# The mean nearest-neighbour distance, density and formation energy of crystals of space group C2/m

The following table contains the mean nearest-neighbour distance, density and formation energy of 9 crystals of space group C2/m. These values were obtained by calculation with PBE, run in VASP 6.6.1. The mean atomic mass did not come from the calculations. It was obtained directly from the formula of each crystal.

| crystal | mean nearest-neighbour distance (Å) | mean atomic mass (u) | density (g/cm³) | formation energy (eV/atom) |
|---|---|---|---|---|
| Mg2As2O7 | 1.777 | 28 | 3.813 | -1.85 |
| Al5NiCu4 | 2.456 | 45 | 5.364 | -0.30 |
| Ta3CrMo2N6 | 2.162 | 73 | 11.756 | -0.70 |
| Ta3NbC4 | 2.235 | 85 | 12.627 | -0.64 |
| Fe4NiPd2Pt | 2.619 | 86 | 10.800 | -0.10 |
| Fe2Ni3Pt3 | 2.572 | 109 | 13.782 | -0.10 |
| Zr6CuAu2 | 2.939 | 112 | 8.919 | -0.33 |
| In3Sn2 | 3.330 | 116 | 6.964 | 0.02 |
| In2Au3Sn2 | 2.866 | 151 | 10.321 | -0.13 |

Crystals with a higher mean atomic mass tended to have a larger mean nearest-neighbour distance as well. Compared with Al5NiCu4, Ta3CrMo2N6 had a higher mean atomic mass, 73 u against 45 u, and yet a smaller mean nearest-neighbour distance, 2.162 Å against 2.456 Å, contrary to the tendency. No crystal in the table exceeded In3Sn2 in mean nearest-neighbour distance (3.330 Å), and none fell below Mg2As2O7 (1.777 Å). Calculations with PBE typically give slightly larger volumes than measurement, and so slightly lower densities.